This table holds calculated mean nearest-neighbour distance and density for 9 crystals that contain niobium. The method is PW91, and the program is VASP. The column of mean atomic mass follows directly from each formula.

| crystal | structure | mean nearest-neighbour distance (Å) | mean atomic mass (u) | density (g/cm³) |
|---|---|---|---|---|
| NbBi | I4_1md | 2.90 | 150.94 | 10.648 |
| NbRu | P4/mmm | 2.77 | 96.99 | 9.977 |
| Nb3Ga | Pm-3n | 2.67 | 87.11 | 8.323 |
| Nb6AlGa | Pm-3 | 2.64 | 81.77 | 7.785 |
| Sr2TiNbSe6 | P4/mmm | 2.71 | 78.98 | 4.995 |
| Nb2InC | P6_3/mmc | 2.41 | 78.16 | 8.104 |
| BaNbO3 | cubic perovskite | 2.23 | 55.65 | 6.621 |
| Li2TaNbO6 | R3 | 1.95 | 38.37 | 5.819 |
| NbAlO4 | P2_1/c | 1.93 | 30.65 | 5.287 |

As mean atomic mass rises, mean nearest-neighbour distance mostly rises too. Compare Nb3Ga with Sr2TiNbSe6. With 87.11 u, Nb3Ga has the higher mean atomic mass (against 78.98 u), yet its mean nearest-neighbour distance of 2.67 Å is smaller than the 2.71 Å of Sr2TiNbSe6. The largest mean nearest-neighbour distance belongs to NbBi (2.90 Å), the smallest to NbAlO4 (1.93 Å).